## Calculated maximum shift of a host atom, gap between filled and empty levels and outward shift of the neighbours of tellurium vacancies

Calculations with r2SCAN+D3(BJ) in the unnamed plane-wave code gave the maximum shift of a host atom, gap between filled and empty levels and outward shift of the neighbours shown below for 10 tellurium vacancies.

\begin{tabular}{lrrrrr}
\hline
crystal & crystal structure & defect & max. shift of a host atom (Å) & gap between filled and empty levels (eV) & mean outward shift of neighbours (Å) \\
\hline
ThTe2I2 & C2/m & Te vacancy (site 2 of 2), cell of 29 atoms & 1.30 & 1.2 & -1.30 \\
AlGa2Te3 & C2/m & Te vacancy (next to 3 Ga), cell of 35 atoms & 0.71 & 1.1 & -0.21 \\
Ga3InTe2Se2 & P3m1 & Te vacancy (next to 3 Ga), cell of 31 atoms & 0.21 & 0.2 & -0.20 \\
BiSb3Te6 & Cm & Te vacancy (site 2 of 6), cell of 29 atoms & 0.58 & 0.5 & -0.17 \\
BiSb5Te6Se3 & Cm & Te vacancy (site 5 of 6), cell of 44 atoms & 0.40 & 0.4 & -0.16 \\
BiSb5Te9 & Cm & Te vacancy (site 6 of 9), cell of 29 atoms & 0.86 & 0.4 & -0.15 \\
Bi2Sb4Te9 & Cm & Te vacancy (site 6 of 9), cell of 29 atoms & 0.73 & 0.3 & -0.14 \\
Bi3SbTe6 & Pm & Te vacancy (site 2 of 6), cell of 29 atoms & 0.53 & 0.5 & -0.12 \\
HfTe5 & Cmcm & Te vacancy (next to 1 Hf and 5 Te), cell of 35 atoms & 0.25 & 0.0 & -0.10 \\
Mo4Te3S5 & P3m1 & Te vacancy (site 1 of 3), cell of 35 atoms & 0.04 & 0.0 & -0.04 \\
\hline
\end{tabular}

Crystals with a larger maximum shift of a host atom mostly have a larger gap between filled and empty levels as well. Compare the Te vacancy in Bi2Sb4Te9 and the Te vacancy in Bi3SbTe6. The maximum shift of a host atom is 0.73 Å for the Te vacancy in Bi2Sb4Te9 and 0.53 Å for the Te vacancy in Bi3SbTe6, and the gap between filled and empty levels is 0.3 eV for the Te vacancy in Bi2Sb4Te9 and 0.5 eV for the Te vacancy in Bi3SbTe6. The crystal with the larger maximum shift of a host atom thus has the smaller gap between filled and empty levels, against the tendency.

Another deviation occurs between the Te vacancy in BiSb5Te9 and the Te vacancy in AlGa2Te3. The maximum shift of a host atom is larger for the Te vacancy in BiSb5Te9 (0.86 Å) than for the Te vacancy in AlGa2Te3 (0.71 Å), whereas the gap between filled and empty levels is smaller for the Te vacancy in BiSb5Te9 (0.4 eV) than for the Te vacancy in AlGa2Te3 (1.1 eV). The Te vacancy in ThTe2I2 has the largest maximum shift of a host atom in the table, 1.30 Å, and the Te vacancy in Mo4Te3S5 the smallest, 0.04 Å.